**Elemental crystals: density of states near the Fermi level and Fermi velocity**

For 14 elemental crystals we calculated the density of states near the Fermi level and Fermi velocity with LDA, using Quantum ESPRESSO. The results are collected in the table below. The crystal structures used in these calculations had previously been relaxed with PBEsol.

```
crystal  structure  DOS within 0.2 eV of the Fermi level (states/eV per atom)  mean Fermi velocity (×10⁵ m/s)
Ni             hcp                                                       1.97                           2.007
Ni             fcc                                                       1.67                           2.872
La             fcc                                                       1.76                           4.675
Ta             bcc                                                       1.32                           6.103
Rh             fcc                                                       1.26                           6.242
Ga            Cmce                                                       0.22                           7.809
Os             hcp                                                       0.58                           7.987
Cu             hcp                                                       0.32                          10.125
Mg            R-3m                                                       0.40                          10.364
Cu             fcc                                                       0.30                          10.983
Au            C2/m                                                       0.29                          12.545
Au            R-3m                                                       0.29                          12.684
Ag             hcp                                                       0.28                          13.397
Cd             hcp                                                       0.22                          14.099
```

Broadly speaking, the Fermi velocity and the density of states near the Fermi level move in opposite directions: where the former is higher, the latter is usually lower. Cu (fcc) and Ga depart from this pattern: with 10.983 ×10⁵ m/s against 7.809 ×10⁵ m/s, Cu (fcc) has the higher Fermi velocity, yet its density of states near the Fermi level of 0.30 states/eV per atom is higher than the 0.22 states/eV per atom found for Ga.